### Formation energy and density for a set of crystals that contain indium

The following values of formation energy and density were computed for 8 crystals that contain indium. All calculations were performed with r2SCAN in VASP.

<table>
<tr><th>crystal</th><th>structure</th><th>formation energy (eV/atom)</th><th>density (g/cm³)</th></tr>
<tr><td>Al2InAs2P</td><td>Imm2</td><td>-0.55</td><td>4.08</td></tr>
<tr><td>RbIn2MoF6</td><td>Fm-3m</td><td>-2.29</td><td>4.38</td></tr>
<tr><td>Y3InP3N</td><td>P4/mmm</td><td>-1.16</td><td>4.87</td></tr>
<tr><td>AlGaIn2As4</td><td>P-42m</td><td>-0.45</td><td>5.10</td></tr>
<tr><td>InAlN2</td><td>P-6m2</td><td>-0.50</td><td>5.59</td></tr>
<tr><td>In5BN6</td><td>P3m1</td><td>0.02</td><td>6.53</td></tr>
<tr><td>InFe5</td><td>Cmmm</td><td>0.11</td><td>8.21</td></tr>
<tr><td>InNi3Pd3Sn</td><td>Pmm2</td><td>0.12</td><td>9.55</td></tr>
</table>

If the crystals are compared pairwise, the one with the higher density mostly also has the higher formation energy. If RbIn2MoF6 is compared with Al2InAs2P, the tendency is seen to be reversed. The density of RbIn2MoF6 (4.38 g/cm³) is higher than that of Al2InAs2P (4.08 g/cm³), whereas its formation energy (-2.29 eV/atom) is lower than that of Al2InAs2P (-0.55 eV/atom). The highest density in the table is found for InNi3Pd3Sn, at 9.55 g/cm³, and the lowest density for Al2InAs2P, at 4.08 g/cm³. The 3 crystals that contain aluminium have a mean density of 4.92 g/cm³, whereas the mean for the others is 6.71 g/cm³.